Results for crystals that contain oxygen: band gap and mean nearest-neighbour distance

Below are 14 crystals that contain oxygen with their band gap and mean nearest-neighbour distance, each calculated with WC using SIESTA 5.4.2.

| crystal | band gap (eV) | mean nearest-neighbour distance (Å) |
|---|---|---|
| Sr2ZrO4 (I4/mmm) | 3.09 | 2.1638 |
| KLaHfTiO6 (F-43m) | 2.33 | 2.1273 |
| La2LuYO6 (P3m1) | 3.96 | 2.2916 |
| LaYAl2O6 (Imm2) | 4.06 | 1.9846 |
| SnC2O6 (C2) | 2.38 | 1.4604 |
| Mg2ZnGeO4 (R3m) | 1.72 | 2.1572 |
| LiNbO3 (C2/m) | 3.54 | 1.9791 |
| NbBO4 (I4_1/amd) | 2.63 | 1.5695 |
| Mn2Cd2O7 (Fd-3m) | 0.00 | 1.9255 |
| CaZrO3 (cubic perovskite) | 3.21 | 2.2191 |
| HfSiO4 (I4_1/amd) | 5.26 | 1.7140 |
| Na2PO8F (P3) | 0.00 | 1.6058 |
| ZrTaPb2O6 (P4/mmm) | 0.00 | 2.1913 |
| SrHfNbPbO6 (F-43m) | 0.00 | 2.1928 |

We see no clear trend linking the band gap to the mean nearest-neighbour distance in this set.